**Calculated mean nearest-neighbour distance, density of states near the Fermi level and band gap for single layers**

The table below lists the mean nearest-neighbour distance, density of states near the Fermi level and band gap of 13 single layers, calculated with r2SCAN in VASP.

| crystal | mean nearest-neighbour distance (Å) | DOS within 0.2 eV of the Fermi level (states/eV per atom) | band gap (eV) |
|---|---|---|---|
| Ti2MoS6 | 2.4089 | 0.73 | 0.000 |
| PtMoTe3Se | 2.6260 | 0.63 | 0.000 |
| Ti4Te5Se3 | 2.6384 | 0.36 | 0.000 |
| TaMo3Se8 | 2.5400 | 0.36 | 0.000 |
| VWSe4 | 2.5078 | 0.33 | 0.000 |
| HfTiTe2Se2 | 2.6621 | 0.33 | 0.000 |
| WSnSeS3 | 2.4638 | 0.27 | 0.000 |
| In2Te3 | 2.9323 | 0.26 | 0.000 |
| ZrSn2Te4Se2 | 2.8155 | 0.25 | 0.000 |
| HfSnTe2Se2 | 2.7391 | 0.23 | 0.000 |
| Sn4Te5Se3 | 2.8259 | 0.20 | 0.000 |
| LiC12 | 1.4985 | 0.16 | 0.000 |
| Nb2PdSe3S3 | 2.4450 | 0.15 | 0.000 |

Knowing the mean nearest-neighbour distance of a crystal in this table says little about its density of states near the Fermi level.